# Properties of crystals that contain gallium: band gap and formation energy

Listed here are band gap and formation energy for 10 crystals that contain gallium. The values were obtained from calculations with PBE in Quantum ESPRESSO 7.5. With PBE, band gaps are usually obtained smaller than measured.

| crystal | structure | band gap (eV) | formation energy (eV/atom) |
|---|---|---|---|
| Ga4In2As5P | Pm | 0.0 | -0.30 |
| GaSb2AsP2 | P3m1 | 0.0 | 0.09 |
| Ga5Bi2Sb3 | R3m | 0.0 | -0.09 |
| Al2GaInO6 | P-3m1 | 2.5 | -2.27 |
| Al4GaIn2As7 | Imm2 | 0.5 | -0.38 |
| Ta3Cr3Ga2 | Pmm2 | 0.0 | 0.04 |
| AlGaBSb3 | P3m1 | 0.0 | 0.19 |
| GaIn2Sb3 | I-4m2 | 0.0 | -0.12 |
| K4LiGaF8 | C2/m | 4.7 | -2.78 |
| YScAl2Ga2N6 | Pmm2 | 1.5 | -0.86 |

In general, the band gap is smaller where the formation energy is higher. The 4 crystals that contain antimony have a mean formation energy of 0.02 eV/atom, against -1.09 eV/atom for the remaining crystals. The formation energy is highest for AlGaBSb3 and lowest for K4LiGaF8, with values of 0.19 eV/atom and -2.78 eV/atom respectively.